## Volumes per atom for a set of crystals of space group P-1

The table below lists the volumes per atom of 12 crystals of space group P-1, calculated with PBE in VASP. Unlike the other columns, the mean atomic mass is taken from the formula rather than from the calculations.

\begin{tabular}{lrr}
\hline
crystal & volume per atom (Å³) & mean atomic mass (u) \\
\hline
Al2H & 12.82 & 18 \\
Rb & 94.02 & 85 \\
CsH2 & 38.97 & 45 \\
AlNi & 12.48 & 43 \\
KZnF3 & 17.02 & 32 \\
In & 27.45 & 115 \\
Bi & 36.99 & 209 \\
MgZr2N & 18.01 & 55 \\
Ta5W3 & 17.64 & 182 \\
TiSeF2 & 17.97 & 41 \\
Be2Se & 15.00 & 32 \\
Ti3Si8 & 15.07 & 33 \\
\hline
\end{tabular}

In terms of volume per atom, Rb comes out on top with 94.02 Å³, and AlNi at the bottom with 12.48 Å³. On the whole, mean atomic mass increases along with volume per atom: where the volume per atom is larger, the mean atomic mass is usually higher too. Exceptions exist, such as CsH2 compared with Ta5W3. The volume per atom of CsH2 (38.97 Å³) is larger than that of Ta5W3 (17.64 Å³), but its mean atomic mass (45 u) is lower than 182 u.